Here 7 films with (111) faces are set side by side by their work function and density of states near the Fermi level. Every value was computed with LDA using CP2K 2026.2. All values refer to crystal structures that were relaxed beforehand with PBE.

| crystal | crystal structure | film | work function (eV) | DOS within 0.2 eV of the Fermi level (states/eV per atom) |
|---|---|---|---|---|
| Fe(111) | – | 8 Å, Fe at the surface | 3.5 | 0.890 |
| MnZn3(111) | Cu3Au type | 8.8 Å | 4.5 | 0.542 |
| Fe4Ag(111) | – | 8 Å, Ag at the surface | 4.6 | 0.679 |
| Fe3Ge(111) | Cu3Au type | 4.2 Å | 4.6 | 1.241 |
| TiH2(111) | fluorite | 10.2 Å | 4.6 | 0.777 |
| NiSi2(111) | fluorite | 12.6 Å | 4.7 | 0.326 |
| MnNi3(111) | Cu3Au type | 4.1 Å | 4.8 | 1.199 |

Of all the crystals listed, Fe3Ge(111) has the highest density of states near the Fermi level, namely 1.241 states/eV per atom, and NiSi2(111) the lowest, namely 0.326 states/eV per atom. The work function and the density of states near the Fermi level show no clear connection in this table.